Listed: substitution energy, change in volume per atom and distance to the site's neighbours of 15 sodium-doped crystals. All values were calculated with PBE in VASP.

```
crystal     crystal structure                                                                defect  substitution energy (eV)  change in volume (%)  mean distance to neighbours (Å)
LaHg                CsCl type                                            Na-doped, cell of 32 atoms                      0.40                -0.594                           3.3838
Ca4AlBi                  P4mm                                            Na-doped, cell of 24 atoms                      0.53                 0.728                           3.5526
SrCa3Mg8                 P3m1                                            Na-doped, cell of 36 atoms                      0.55                -0.135                           3.7368
Li2FeCoP2               P-4m2                                            Na-doped, cell of 24 atoms                      0.87                 3.263                           2.8214
CaPt2             cubic Laves                                            Na-doped, cell of 24 atoms                      1.26                -0.503                           3.2154
ZrNi2             cubic Laves                                            Na-doped, cell of 24 atoms                      1.31                -0.484                           2.9256
Zr2HfN3                  Pmmn                                            Na-doped, cell of 24 atoms                      1.92                 0.304                           2.3565
ZrHfTiN3                 P3m1                                            Na-doped, cell of 24 atoms                      2.07                -0.279                           2.3304
MgZnSe2                P6_3mc  Na-doped, +1.2% biaxial strain in the (0001) plane, cell of 32 atoms                      2.07                 1.152                           2.7610
Mg4ZrN4                 P-43m                                            Na-doped, cell of 36 atoms                      2.49                 1.024                           2.2559
HfTi2CN2                 P3m1                                            Na-doped, cell of 24 atoms                      3.97                -0.238                           2.3251
HfTaNbC3                 P3m1                                            Na-doped, cell of 24 atoms                      4.92                 0.281                           2.3763
Ba2MgB6O12                R-3                                            Na-doped, cell of 42 atoms                      5.22                -0.108                           2.8903
ZrTiC2                   R-3m                                            Na-doped, cell of 28 atoms                      6.85                 0.359                           2.4207
HfTi2C3                 P-3m1                                            Na-doped, cell of 24 atoms                      7.12                 0.428                           2.3709
```

The substitution energy of Na-doped HfTi2C3, 7.12 eV, is the highest substitution energy in the table. At the other end stands Na-doped LaHg with 0.40 eV. Where the substitution energy is higher, the distance to the site's neighbours is mostly smaller.

Na-doped Ba2MgB6O12 and Na-doped Zr2HfN3 run against this. Na-doped Ba2MgB6O12 has the higher substitution energy (5.22 eV against 1.92 eV), but its distance to the site's neighbours, 2.8903 Å, is larger than the 2.3565 Å of Na-doped Zr2HfN3. Averaged over the 4 crystals that contain carbon, the substitution energy is 5.71 eV. Over the remaining crystals it is 1.70 eV.

Neutral defects are assumed throughout. The energies are referred to exchange of atoms with the pure elements.